Elastic constant C13 and density of states at the Fermi level across crystals of two elements

Calculations with PBE in the unnamed plane-wave code supplied the elastic constant C13 and density of states at the Fermi level shown for the 10 crystals of two elements in this table.

```
crystal	C13 (GPa)	DOS at the Fermi level (states/eV per atom)
WPb2 (P6_422)	80	0.808
NbO2 (P4_2/mnm)	166	0.526
VO2 (rutile)	146	0.488
TlPb (R-3m)	25	0.480
InPb (R-3m)	29	0.467
WC (P6_3mc)	253	0.377
MgPb (R-3m)	28	0.315
MoO2 (P4_2/mnm)	176	0.235
Si3C (P-4m2)	84	0.113
WSi2 (I4/mmm)	93	0.074
```

Whatever the density of states at the Fermi level, the elastic constant C13 varies without any evident dependence on it in this set. Taking only the 4 crystals that contain lead, the density of states at the Fermi level averages 0.518 states/eV per atom, whereas the others average 0.302 states/eV per atom. The crystals VO2 and TlPb have nearly the same density of states at the Fermi level, 0.488 states/eV per atom and 0.480 states/eV per atom, but their elastic constant C13 differs clearly, at 146 GPa and 25 GPa.